The table lists the work function and density of states near the Fermi level of 9 films with (111) faces, all calculated with r2SCAN in VASP. All crystals entered the calculations in structures previously relaxed with PBEsol.

```
crystal      crystal structure                     film  work function (eV)  DOS within 0.2 eV of the Fermi level (states/eV per atom)
Pd(111)                    fcc                    4.5 Å                 5.2                                                        2.2
CeAl3(111)                   –  10 Å, Ce at the surface                 3.4                                                        1.4
Nb(111)                    bcc                   13.2 Å                 3.8                                                        1.2
TaRu3(111)          Cu3Au type                    6.7 Å                 4.8                                                        1.1
Nb7Mo2(111)                  –   8 Å, Mo at the surface                 4.2                                                        0.9
Cr(111)                      –  11 Å, Cr at the surface                 4.2                                                        0.9
ScIr3(111)                   –   9 Å, Sc at the surface                 4.5                                                        0.9
Ga2Au(111)        antifluorite                   10.5 Å                 4.4                                                        0.4
Au(111)                    fcc                    9.4 Å                 5.2                                                        0.3
```

Sorting the crystals by work function gives no recognizable pattern in the density of states near the Fermi level. At the top of the density of states near the Fermi level range stands Pd(111) with 2.2 states/eV per atom. At the bottom stands Au(111) with 0.3 states/eV per atom.